Computed band gap and longitudinal speed of sound of selected crystals that contain zirconium

Calculations with SCAN in VASP 6.6.1 provide the band gap and longitudinal speed of sound of the 11 crystals that contain zirconium compiled below.

```
crystal           structure  band gap (eV)  longitudinal speed of sound (km/s)
ZrRu              CsCl type           0.00                                 5.9
PbZrO3     cubic perovskite           2.67                                 6.0
Ba2ZrPbO6            P4/mmm           0.76                                 6.0
Ba2ZrSnO6            P4/mmm           2.96                                 6.8
ZrSnO3     cubic perovskite           2.08                                 6.8
ZrAl2PbO6            P4/mmm           2.16                                 7.5
SrZrO3     cubic perovskite           3.88                                 7.5
ZrC               rock salt           0.00                                 8.4
SrZrAl2O6            P4/mmm           2.13                                 8.8
MgZrAl2O6            P4/mmm           2.34                                 9.1
CaZrAl2O6            P4/mmm           2.16                                 9.4
```

The longitudinal speed of sound ranges from 5.9 km/s for ZrRu to 9.4 km/s for CaZrAl2O6. In this set, band gap and longitudinal speed of sound do not appear to be related in any clear way. A mean longitudinal speed of sound of 8.7 km/s is found for the 4 crystals that contain aluminium, against 6.8 km/s for the rest. These calculations do not settle whether all the crystals considered can be made, and several exist only on paper.